# Crystals of four elements: density, estimated Vickers hardness and Debye temperature

The table below lists 9 crystals of four elements. For each crystal it gives the density, estimated Vickers hardness and Debye temperature. All values were calculated with PET-OMAD-S in UPET.

```
crystal,density (g/cm³),estimated Vickers hardness (GPa),elastic Debye temperature (K)
AlB2SbP2 (P3m1),3.895,9,517
Al4Ga4P7N (Cm),3.382,7,455
Al3AsPN (P3m1),3.174,5,435
Ga4InAs2P3 (Cm),4.784,6,329
Al2GaSb2P (Cm),4.297,5,303
Al4Ga2Sb3As3 (Cm),4.506,5,294
AlIn4AsP4 (R3m),4.571,5,294
Al2In3As4N (R3m),5.065,4,280
Ga3InSb3As (P3m1),5.565,3,221
```

Now compare the density with the Debye temperature. Crystals with a higher density mostly have a lower Debye temperature. This is a tendency, not a strict rule. Here is one exception. The density of AlB2SbP2 is 3.895 g/cm³, and that of Al3AsPN is 3.174 g/cm³. So AlB2SbP2 has the higher density. But the Debye temperature of AlB2SbP2 is higher: 517 K, compared with 435 K for Al3AsPN. Let us compare averages. The 4 crystals that contain indium have a mean density of 4.996 g/cm³. The rest have a mean density of 3.851 g/cm³.